## Survey of transverse speed of sound and mean nearest-neighbour distance in crystals of space group P3m1

We ran PBEsol calculations in VASP for 14 crystals of space group P3m1. The table gives the resulting transverse speed of sound and mean nearest-neighbour distance for each of them.

| crystal | transverse speed of sound (km/s) | mean nearest-neighbour distance (Å) |
|---|---|---|
| ZrHf2C2N | 4.208 | 2.28 |
| B4Sb2AsP | 4.437 | 2.10 |
| GaB5As3P3 | 4.508 | 2.04 |
| LaCeO3 | 2.454 | 2.38 |
| Al3NiIrRu | 3.075 | 2.52 |
| In2PN | 2.337 | 2.27 |
| Mg3HgTe2S2 | 1.772 | 2.56 |
| AlGa2SbP2 | 3.019 | 2.40 |
| B3BiSbAs | 3.455 | 2.18 |
| BaAlSiH | 3.235 | 2.14 |
| Cd5HgTe4Se2 | 1.486 | 2.73 |
| Al2InPN2 | 3.470 | 2.05 |
| Zn2Cd2TeSe3 | 1.841 | 2.53 |
| ZnCdTe2 | 1.722 | 2.68 |

At the top of the range, the mean nearest-neighbour distance of Cd5HgTe4Se2 is largest, at 2.73 Å. At the bottom sits GaB5As3P3, with 2.04 Å. The transverse speed of sound and the mean nearest-neighbour distance pull in opposite directions. A higher transverse speed of sound usually means a smaller mean nearest-neighbour distance. An exception to this trend shows up with ZrHf2C2N and BaAlSiH. Although ZrHf2C2N has the higher transverse speed of sound of the two (4.208 km/s against 3.235 km/s), its mean nearest-neighbour distance is larger, at 2.28 Å against 2.14 Å. Al3NiIrRu and In2PN break the pattern as well: Al3NiIrRu has the higher transverse speed of sound (3.075 km/s against 2.337 km/s), yet its mean nearest-neighbour distance is larger than that of In2PN (2.52 Å against 2.27 Å).